Below are 6 crystals of space group R3 that contain palladium. For each one, the table shows the formation energy, density and lattice parameter c that come out of our PBEsol calculations in Quantum ESPRESSO.

| crystal | formation energy (eV/atom) | density (g/cm³) | c (Å) |
|---|---|---|---|
| Fe3PdIr3 | 0.0229 | 15.4 | 6.49 |
| Fe3PdPt3 | −0.1159 | 14.9 | 6.62 |
| Co3Ni3Pd | 0.0336 | 9.8 | 6.14 |
| Fe3Co3Pd | 0.0637 | 9.3 | 6.22 |
| Pd4Si3Ge | −0.4355 | 8.4 | 8.64 |
| Co3PdSi4 | −0.5842 | 7.2 | 7.88 |

If we compare any two crystals, the one with the larger lattice parameter c most often has the lower formation energy. Take Fe3Co3Pd and Co3Ni3Pd. The lattice parameter c of Fe3Co3Pd is larger, 6.22 Å against 6.14 Å, but its formation energy, 0.0637 eV/atom, is higher than that of Co3Ni3Pd, 0.0336 eV/atom. Pd4Si3Ge has the largest lattice parameter c in the table, 8.64 Å, and Co3Ni3Pd has the smallest, 6.14 Å. If we split the table, the 3 crystals that contain iron average 6.44 Å in lattice parameter c, while the rest average 7.55 Å.